I calculated the ionisation energy, minimum direct gap and surface energy of 10 films that contain bromine with PBEsol in GPAW 26.7.0, and the table below lists the results.

| crystal | crystal structure | film | ionisation energy (eV) | minimum direct gap (eV) | surface energy (J/m²) |
|---|---|---|---|---|---|
| NaBr(001) | rock salt | 8.9 Å | 6.38 | 4.26 | 0.14 |
| K5Br2Cl3(100) | Immm | 6.7 Å | 5.57 | 3.99 | 0.27 |
| KBrF6(11-20) | R-3 | 11.3 Å | 8.49 | 3.74 | 0.05 |
| TlBr(110) | rock salt | 9.3 Å | 5.43 | 2.65 | 0.15 |
| MgSn2Br6(10-10) | P-31m | 6.2 Å | 6.05 | 2.42 | 0.19 |
| Cs2SnBr6(111) | Fm-3m | 12.5 Å | 6.27 | 1.54 | 0.06 |
| CsAuBr3(100) | I4/mmm | 7.6 Å | 6.45 | 1.50 | 0.13 |
| Cs2Ga2Br3Cl3(110) | Fmm2 | 15.0 Å | 5.50 | 1.14 | 0.15 |
| BaSbBr(010) | Fdd2 | 10.2 Å | 3.60 | 0.45 | 0.30 |
| Cs2SnI4Br2(110) | Imm2 | 19.8 Å | 5.67 | 0.43 | 0.06 |

There is a tendency for the surface energy to be lower in crystals whose ionisation energy is higher, but it does not hold for every pair. An exception I find is NaBr(001), whose ionisation energy (6.38 eV) is higher than that of Cs2SnI4Br2(110) (5.67 eV) while its surface energy (0.14 J/m²) is higher than that of Cs2SnI4Br2(110) (0.06 J/m²). I see the same kind of exception for K5Br2Cl3(100) and TlBr(110). With 5.57 eV, K5Br2Cl3(100) has a higher ionisation energy than TlBr(110) with 5.43 eV, but its surface energy of 0.27 J/m² is higher than the 0.15 J/m² of TlBr(110). K5Br2Cl3(100) and Cs2Ga2Br3Cl3(110) are almost equal in ionisation energy, at 5.57 eV and 5.50 eV. Their surface energies, 0.27 J/m² and 0.15 J/m², are not.